# The band gaps of crystals of three elements

For 10 crystals of three elements, we collect here the band gaps as calculated with LDA using ABINIT 10.8.3. The geometries were taken from an earlier relaxation carried out with PBEsol. Unlike the other columns, the mean atomic mass comes from the formula alone rather than from the calculations.

```
crystal         structure  mean atomic mass (u)  band gap (eV)
ScAl7N8              P3m1                    22           2.94
LiNbF6                R-3                    27           5.43
CaTiO3   cubic perovskite                    27           1.86
MgZnO2               R-3m                    30           2.65
MnGa2O4            spinel                    37           0.90
ScInO3                R3c                    42           2.80
ZnCdF4               Cmmm                    42           2.86
Ga3P2N               P3m1                    48           0.00
Co2NiIr            P4/mmm                    92           0.00
Hf3WC4              Pm-3m                    96           0.00
```

Broadly, crystals with a larger band gap tend to have a lower mean atomic mass. Not every crystal follows this pattern. Compare ZnCdF4 and CaTiO3, whose band gap values are 2.86 eV and 1.86 eV, respectively. Although the band gap of ZnCdF4 is larger, its mean atomic mass (42 u) is higher than that of CaTiO3 (27 u).